This table summarises the change in volume per atom, maximum gap near the Fermi level and maximum atomic spin moment of 7 point defects in crystals that contain oxygen. The values are not measured but were calculated with r2SCAN+rVV10 in the unnamed code.

| crystal | crystal structure | defect | change in volume (%) | max. gap near the Fermi level (eV) | max. spin moment of an atom (μB) |
|---|---|---|---|---|---|
| ScTaO4 | P2/c | 12.5% Ir | -0.297 | 2.093 | 0.928 |
| MoO3 | Pnma | 25% Li | 2.936 | 1.324 | 0.823 |
| CrO3 | Ama2 | F-doped, cell of 32 atoms | 0.056 | 1.653 | 0.360 |
| Mg2SiO4 | spinel | In-doped, cell of 56 atoms | 2.533 | 4.084 | 0.220 |
| ZrSiO4 | I4_1/amd | H-doped, cell of 36 atoms | 0.885 | 4.292 | 0.213 |
| Al2O3 | R-3c | Hg-doped, cell of 70 atoms | 2.173 | 4.754 | 0.207 |
| Ba4Zr3O10 | I4/mmm | Na-doped, cell of 34 atoms | -0.691 | 3.701 | 0.106 |

- At the extremes of the table are Hg-doped Al2O3, whose maximum gap near the Fermi level of 4.754 eV is the largest maximum gap near the Fermi level listed, and MoO3 with 25% Li, whose maximum gap near the Fermi level of 1.324 eV is the smallest maximum gap near the Fermi level.
- In general, the maximum gap near the Fermi level decreases as the maximum atomic spin moment increases, although the correspondence is not strict.
- H-doped ZrSiO4 departs from this tendency. Its maximum atomic spin moment is larger than that of Na-doped Ba4Zr3O10 (0.213 μB against 0.106 μB), yet its maximum gap near the Fermi level is larger (4.292 eV against 3.701 eV).